# Summary of work function and density of states near the Fermi level for films that contain iridium

The following table gives the work function and density of states near the Fermi level of 6 films that contain iridium, as calculated in VASP with optB86b-vdW. Before these calculations, the structures were relaxed with PBE.

```
crystal        crystal structure                     film  work function (eV)  DOS within 0.2 eV of the Fermi level (states/eV per atom)
Cu2Ir(001)                     –  11 Å, Ir at the surface               5.866                                                       0.96
IrW(001)                    Pmma                   19.4 Å               5.287                                                       0.77
IrSi(100)                      –   8 Å, Si at the surface               5.167                                                       0.65
CuIr3Si2(100)                  –   8 Å, Cu at the surface               5.095                                                       0.64
AlIr3Si2(100)                  –   8 Å, Al at the surface               4.670                                                       0.60
PtIrSi2(001)              P2_1/m                    6.1 Å               4.613                                                       0.39
```

At the upper end of the density of states near the Fermi level values is Cu2Ir(001), with 0.96 states/eV per atom. At the lower end is PtIrSi2(001), with 0.39 states/eV per atom. Without exception, the crystals stand in the same order whether they are sorted by density of states near the Fermi level or by work function.